The following table summarises calculated effective hole mass and minimum direct gap for 9 crystals that contain lead, obtained with PBEsol+D3 in SIESTA. Unlike the other columns, the mean atomic mass does not come from the calculations. It is fixed by the formula of each crystal.

```
crystal,mean atomic mass (u),hole mass (mₑ),minimum direct gap (eV)
ZnPbI4 (P3m1),130.03,0.66,2.2
CdPbI4 (P3m1),137.87,0.86,2.3
CsPb2Br5 (I4/mcm),118.35,1.25,3.1
CsPb2Cl5 (I4/mcm),90.57,1.65,3.9
RbPb2I5 (I4/mcm),141.80,0.83,1.8
MgPb3I8 (P2/m),138.43,1.04,2.6
Mg3PbF8 (Pm-3m),36.01,1.94,4.9
CsPb2I5 (I4/mcm),147.73,0.86,1.9
KPbF3 (cubic perovskite),60.66,0.31,2.8
```

Of the crystals listed, Mg3PbF8 has the largest minimum direct gap (4.9 eV), while the smallest minimum direct gap belongs to RbPb2I5 (1.8 eV). On the whole, the minimum direct gap runs against the mean atomic mass, with crystals of higher mean atomic mass mostly showing a smaller minimum direct gap. The trend does not hold for every pair. For MgPb3I8 the mean atomic mass is 138.43 u, higher than the 130.03 u of ZnPbI4, but the minimum direct gap of MgPb3I8 is 2.6 eV, which is larger than the 2.2 eV found for ZnPbI4.